We report the band gap and volume per atom of 9 crystals that contain lutetium. Each value was calculated with AM05, as implemented in SIESTA.

```json
[
  {"crystal": "LuAu (CsCl type)", "band gap (eV)": 0.000, "volume per atom (Å³)": 21.0},
  {"crystal": "LuAuGe (P6_3mc)", "band gap (eV)": 0.000, "volume per atom (Å³)": 19.6},
  {"crystal": "Lu2CoRu5B4 (Cmmm)", "band gap (eV)": 0.000, "volume per atom (Å³)": 12.3},
  {"crystal": "Lu2Zn17 (R-3m)", "band gap (eV)": 0.000, "volume per atom (Å³)": 14.4},
  {"crystal": "LuNiSb (half-Heusler)", "band gap (eV)": 0.284, "volume per atom (Å³)": 19.5},
  {"crystal": "NaLu2AgO4 (I-4m2)", "band gap (eV)": 0.400, "volume per atom (Å³)": 13.3},
  {"crystal": "Lu2CdSiO6 (R-3)", "band gap (eV)": 3.110, "volume per atom (Å³)": 11.6},
  {"crystal": "LuNbO4 (P2/c)", "band gap (eV)": 3.226, "volume per atom (Å³)": 11.7},
  {"crystal": "NaLiLu2O4 (I-4m2)", "band gap (eV)": 3.988, "volume per atom (Å³)": 12.3}
]
```

A larger volume per atom is, in most cases, accompanied by a smaller band gap. The trend does not hold for LuNiSb and Lu2CoRu5B4. Although the volume per atom of LuNiSb is larger (19.5 Å³ compared with 12.3 Å³), its band gap is larger, at 0.284 eV against 0.000 eV. Crystals that contain oxygen, 4 in number, have a mean band gap of 2.681 eV, whereas the others have one of 0.057 eV.